## Reading a table of crystals that contain tin: volume per atom, shear modulus and bulk modulus

For this exercise we take 15 crystals that contain tin and tabulate their volume per atom, shear modulus and bulk modulus. Every value was calculated with GFN1-xTB, using tblite 0.8.0.

```json
[
  {"crystal": "Si5Sn2Pb", "structure": "Pm", "volume per atom (Å³)": 26.492, "shear modulus (GPa)": 27.4, "bulk modulus (GPa)": 67.3},
  {"crystal": "Si4GeSn3", "structure": "Fmm2", "volume per atom (Å³)": 25.617, "shear modulus (GPa)": 27.1, "bulk modulus (GPa)": 74.0},
  {"crystal": "SiGe4Sn5", "structure": "R3m", "volume per atom (Å³)": 28.457, "shear modulus (GPa)": 18.6, "bulk modulus (GPa)": 61.0},
  {"crystal": "Si3Ge5SnPb", "structure": "P1", "volume per atom (Å³)": 25.418, "shear modulus (GPa)": 31.3, "bulk modulus (GPa)": 69.8},
  {"crystal": "Si3Ge3Sn2", "structure": "Pm", "volume per atom (Å³)": 25.080, "shear modulus (GPa)": 29.1, "bulk modulus (GPa)": 74.3},
  {"crystal": "Si2GeSn3", "structure": "P3m1", "volume per atom (Å³)": 27.704, "shear modulus (GPa)": 21.7, "bulk modulus (GPa)": 67.5},
  {"crystal": "Si5Ge3SnC3", "structure": "Pm", "volume per atom (Å³)": 17.152, "shear modulus (GPa)": 46.4, "bulk modulus (GPa)": 104.3},
  {"crystal": "Si8GeSnC10", "structure": "C222", "volume per atom (Å³)": 11.538, "shear modulus (GPa)": 125.6, "bulk modulus (GPa)": 196.2},
  {"crystal": "Si10GeSnC8", "structure": "P1", "volume per atom (Å³)": 13.396, "shear modulus (GPa)": 88.5, "bulk modulus (GPa)": 157.6},
  {"crystal": "Si4Ge6SnPb", "structure": "C2", "volume per atom (Å³)": 25.234, "shear modulus (GPa)": 28.8, "bulk modulus (GPa)": 69.0},
  {"crystal": "Ge7Sn5", "structure": "P3", "volume per atom (Å³)": 27.420, "shear modulus (GPa)": 24.6, "bulk modulus (GPa)": 65.2},
  {"crystal": "TiSi8SnC10", "structure": "Pm", "volume per atom (Å³)": 11.402, "shear modulus (GPa)": 110.4, "bulk modulus (GPa)": 195.6},
  {"crystal": "Ge3Sn", "structure": "P-6m2", "volume per atom (Å³)": 26.353, "shear modulus (GPa)": 25.9, "bulk modulus (GPa)": 65.1},
  {"crystal": "SiSn7", "structure": "P-43m", "volume per atom (Å³)": 32.481, "shear modulus (GPa)": 18.4, "bulk modulus (GPa)": 60.8},
  {"crystal": "Si2Ge4SnPb", "structure": "I-4", "volume per atom (Å³)": 26.083, "shear modulus (GPa)": 29.7, "bulk modulus (GPa)": 69.2}
]
```

No crystal in the table exceeds the shear modulus of Si8GeSnC10, which is 125.6 GPa, and none falls below that of SiSn7, which is 18.4 GPa. The volume per atom and the shear modulus broadly move in opposite directions: the crystals with a larger volume per atom are, for the most part, those with a lower shear modulus. Compare Si3Ge5SnPb with Si3Ge3Sn2. The volume per atom of Si3Ge5SnPb is larger (25.418 Å³ against 25.080 Å³), while its shear modulus is higher (31.3 GPa against 29.1 GPa).